**Density, band gap, mean nearest-neighbour distance and lattice parameter c of crystals of space group R-3**

The table lists density, band gap, mean nearest-neighbour distance and lattice parameter c for 8 crystals of space group R-3. All values are calculated with r2SCAN-L in VASP.

| crystal | density (g/cm³) | band gap (eV) | mean nearest-neighbour distance (Å) | c (Å) |
|---|---|---|---|---|
| CsAlC2O6 | 3.553 | 4.849 | 1.526 | 20.2494 |
| RbAlC2O6 | 3.181 | 4.878 | 1.508 | 18.8342 |
| KAlC2O6 | 2.718 | 4.896 | 1.494 | 17.7435 |
| Ba2LaTaO6 | 7.082 | 3.877 | 2.186 | 14.7969 |
| LiAlC2O6 | 2.965 | 4.927 | 1.441 | 14.5588 |
| ZnSnO3 | 6.658 | 1.706 | 2.039 | 14.1101 |
| ZnGeO3 | 6.147 | 2.568 | 1.907 | 13.9192 |
| ZnSiO3 | 5.171 | 4.133 | 1.817 | 13.8486 |

Mean nearest-neighbour distance ranges from 1.441 Å for LiAlC2O6 to 2.186 Å for Ba2LaTaO6. Mostly, a crystal with a higher density also has a larger mean nearest-neighbour distance. LiAlC2O6 and KAlC2O6 go against this. LiAlC2O6 has the higher density (2.965 g/cm³ against 2.718 g/cm³) but a smaller mean nearest-neighbour distance (1.441 Å against 1.494 Å).